For 6 crystals that contain silver, the table gives the formation energy, density, volume per atom and degree of spin polarisation near the Fermi level, as calculated with PBE in GPAW.

| crystal | structure | formation energy (eV/atom) | density (g/cm³) | volume per atom (Å³) | degree of spin polarisation (%) |
|---|---|---|---|---|---|
| AlCoAg | P3m1 | 0.065 | 7.372 | 14.6 | 47.72 |
| MnAlNiAg | P4mm | −0.098 | 7.398 | 13.9 | 26.01 |
| Ag3Ru | Cu3Au type | 0.559 | 10.499 | 16.8 | 18.80 |
| AgRu | R-3m | 0.552 | 11.094 | 15.6 | 11.40 |
| AgRu | WC type | 0.578 | 11.080 | 15.7 | 6.58 |
| CuAgPtIr | P3m1 | 0.154 | 15.447 | 15.0 | 1.27 |

Crystals with a larger volume per atom mostly have a higher formation energy as well. This does not hold for Ag3Ru and AgRu (WC type). The volume per atom of Ag3Ru, 16.8 Å³, exceeds the 15.7 Å³ of AgRu (WC type), but the formation energy of Ag3Ru is lower: 0.559 eV/atom against 0.578 eV/atom. The 3 crystals that contain ruthenium have a mean formation energy of 0.563 eV/atom, the others one of 0.040 eV/atom. Volumes calculated with PBE tend to be slightly larger than measured ones. The densities are correspondingly slightly too low.